### Defect formation energy, outward shift of the neighbours and maximum shift of a host atom: values for point defects in crystals that contain potassium

Calculations with PBEsol in SIESTA 5.4.2 supplied the defect formation energy, outward shift of the neighbours and maximum shift of a host atom shown below for 6 point defects in crystals that contain potassium.

```
crystal,crystal structure,defect,defect formation energy (eV),mean outward shift of neighbours (Å),max. shift of a host atom (Å)
K4NaCl5,Immm,"K vacancy (site 2 of 2), cell of 29 atoms",5.492,0.2,0.228
KH2Br3O,Pc,"K vacancy, cell of 27 atoms",4.954,0.0,1.175
KReO4,I4_1/a,"O vacancy, cell of 23 atoms",4.355,0.2,0.353
KSnP,P6_3mc,"K vacancy, cell of 23 atoms",1.925,0.0,0.059
KPb2,cubic Laves,"K vacancy, cell of 23 atoms",1.859,0.0,0.158
KH,rock salt,"H vacancy, cell of 31 atoms",1.297,0.1,0.079
```

At one end of the range stands the K vacancy in KH2Br3O, with a maximum shift of a host atom of 1.175 Å. At the other stands the K vacancy in KSnP, with 0.059 Å. Crystals with a higher defect formation energy tend to have a larger maximum shift of a host atom as well, although the relation is not strict. One exception is the K vacancy in K4NaCl5: its defect formation energy of 5.492 eV is higher than the 4.954 eV of the K vacancy in KH2Br3O, but its maximum shift of a host atom, 0.228 Å, is smaller than that of the K vacancy in KH2Br3O, 1.175 Å.

The defects are neutral, and their energies are for atoms exchanged with the pure elements.